**Computed change in volume per atom, distance to the site's neighbours and substitution energy of bismuth-doped crystals**

Here 13 bismuth-doped crystals appear with their change in volume per atom, distance to the site's neighbours and substitution energy, each computed with PET-OMAD-S using UPET 0.3.1.

| crystal | crystal structure | defect | change in volume (%) | mean distance to neighbours (Å) | substitution energy (eV) |
|---|---|---|---|---|---|
| Zr3Tl | Pm-3n | Bi-doped, cell of 32 atoms | 0.187 | 3.125 | -0.6 |
| SnPbTeS | R3m | Bi-doped, cell of 28 atoms | 0.393 | 2.991 | 0.4 |
| CdTe | P3_121 | Bi-doped, cell of 24 atoms | 0.418 | 2.830 | 1.4 |
| CaRu4Sn6 | I-42m | Bi-doped, cell of 33 atoms | 0.496 | 2.681 | 0.6 |
| Au5Sb | R32 | Bi-doped, cell of 24 atoms | 0.843 | 2.999 | 0.1 |
| InAgSe2 | R-3m | Bi-doped, cell of 52 atoms | 1.084 | 2.943 | 1.4 |
| NiCuAgSn | F-43m | Bi-doped, cell of 32 atoms | 1.245 | 2.740 | 0.9 |
| Si5Ge3 | Pmm2 | Bi-doped, +1.5% biaxial strain in the (001) plane, cell of 32 atoms | 1.466 | 2.657 | 1.3 |
| Si4GeC3 | Cmm2 | Bi-doped, −3% biaxial strain in the (110) plane, cell of 32 atoms | 1.540 | 2.387 | 3.6 |
| PdPtSiGe | P2_1/m | Bi-doped, cell of 32 atoms | 2.658 | 2.829 | 1.3 |
| YAl2Ge2 | P-3m1 | Bi-doped, cell of 30 atoms | 2.864 | 2.781 | 1.4 |
| W3Si5Ge | Fmm2 | Bi-doped, cell of 27 atoms | 3.824 | 2.746 | 4.1 |
| LiInMo3O8 | P3m1 | Bi-doped, cell of 26 atoms | 5.998 | 2.244 | 5.4 |

The table shows a tendency for the change in volume per atom to increase with the substitution energy. Bi-doped CdTe breaks the pattern relative to Bi-doped NiCuAgSn. Its substitution energy is higher (1.4 eV against 0.9 eV), and still its change in volume per atom is smaller (0.418 % against 1.245 %). Of all entries, Bi-doped LiInMo3O8 reaches the largest change in volume per atom (5.998 %), while Bi-doped Zr3Tl stays at the smallest (0.187 %). We treat the defects as neutral and take the pure elements as the source and sink of exchanged atoms.